Table of outward shift of the neighbours, defect formation energy and maximum shift of a host atom for point defects in crystals that contain titanium

The table below lists the outward shift of the neighbours, defect formation energy and maximum shift of a host atom I have calculated so far for 12 point defects in crystals that contain titanium, using PBEsol in VASP 6.6.1.

```
crystal      crystal structure                                                             defect  mean outward shift of neighbours (Å)  defect formation energy (eV)  max. shift of a host atom (Å)
HfTiCN                     R3m                                Hf-on-Ti antisite, cell of 28 atoms                                   0.0                          -0.1                            0.0
Ti3TaAl8                  Imm2                         Ti vacancy (site 2 of 3), cell of 23 atoms                                   0.0                           2.2                            0.1
TiTaAl6                 P4/mmm                                       Ta vacancy, cell of 31 atoms                                   0.0                           1.7                            0.1
TiIrSi                    Pnma                                Si-on-Ti antisite, cell of 24 atoms                                   0.0                           3.1                            0.3
HfTi3Si4                    Pm                         Si vacancy (site 3 of 4), cell of 31 atoms                                   0.0                           3.1                            0.1
Ti2Pt2SiGe                 R3m  Ti-on-Pt antisite (next to 3 Ge, 1 Si and 4 Ti), cell of 24 atoms                                   0.0                           4.7                            0.0
TiPbBi2O6                   R3                         Bi vacancy (site 1 of 2), cell of 29 atoms                                   0.3                           3.7                            0.9
TiAl6W                    Cmmm                         Al vacancy (site 3 of 3), cell of 31 atoms                                   0.0                           1.7                            0.1
HfTi4Pb5O15                 Cm                  Ti-on-Pb antisite (site 2 of 5), cell of 25 atoms                                  -0.1                          -1.4                            0.6
MgTi4O8                   R-3m                         Ti vacancy (site 1 of 2), cell of 25 atoms                                   0.1                           4.4                            0.6
Ti4Nb3Al9               P4/mmm                  Al-on-Ti antisite (site 2 of 3), cell of 32 atoms                                   0.0                           0.1                            0.1
Ba2TiSnO6                 Amm2                         O vacancy (next to 1 Ti), cell of 29 atoms                                   0.3                           5.5                            0.3
```

Among these results, the Ti-on-Pb antisite in HfTi4Pb5O15 has the lowest defect formation energy (-1.4 eV) and the O vacancy in Ba2TiSnO6 the highest defect formation energy (5.5 eV). I see a general tendency for a higher defect formation energy to go with a larger outward shift of the neighbours.

The trend fails for the Ti-on-Pt antisite in Ti2Pt2SiGe and the Bi vacancy in TiPbBi2O6. The Ti-on-Pt antisite in Ti2Pt2SiGe leads in defect formation energy, 4.7 eV to 3.7 eV, and yet its outward shift of the neighbours of 0.0 Å is smaller than the 0.3 Å of the Bi vacancy in TiPbBi2O6. I split the table: the mean defect formation energy is 0.5 eV for the 3 crystals that contain hafnium and 3.0 eV for the remaining ones.

I treat the defects as neutral, with energies for atoms exchanged with the pure elements.